Calculated densities of states near the Fermi level of crystals of two elements

The densities of states near the Fermi level of 11 crystals of two elements were calculated with PBE by means of ABINIT. The values are reported in the table below. All calculations were performed on structures that had been relaxed with r2SCAN beforehand. The mean atomic mass given in the table is not a result of the calculations but follows directly from the formula.

| crystal | mean atomic mass (u) | DOS within 0.2 eV of the Fermi level (states/eV per atom) |
|---|---|---|
| NbN (WC type) | 53.5 | 0.11 |
| YPt (Pnma) | 142.0 | 0.60 |
| ZnAl (Fd-3m) | 46.2 | 0.35 |
| ScBe5 (P6/mmm) | 15.0 | 0.28 |
| NbAg (P4/mmm) | 100.4 | 0.94 |
| NbAg (CsCl type) | 100.4 | 0.87 |
| SiC (NiAs type) | 20.0 | 0.10 |
| YB6 (Pm-3m) | 22.0 | 0.12 |
| TiAu (P4/nmm) | 122.4 | 0.54 |
| ReB2 (Pmmn) | 69.3 | 0.29 |
| NbRh (Pmma) | 97.9 | 1.02 |

Among the crystals listed, NbRh has the highest density of states near the Fermi level, at 1.02 states/eV per atom, whereas the lowest density of states near the Fermi level, 0.10 states/eV per atom, belongs to SiC. In general, a higher mean atomic mass is accompanied by a higher density of states near the Fermi level, although the relation is not strict. The tendency does not hold for YPt and NbRh. Here YPt has the higher mean atomic mass (142.0 u, against 97.9 u for NbRh), but its density of states near the Fermi level, 0.60 states/eV per atom, is lower than the 1.02 states/eV per atom found for NbRh. Another deviation is observed for NbN and ScBe5. Of the two, the higher mean atomic mass belongs to NbN, at 53.5 u against 15.0 u, whereas the density of states near the Fermi level of NbN is lower, at 0.11 states/eV per atom against 0.28 states/eV per atom.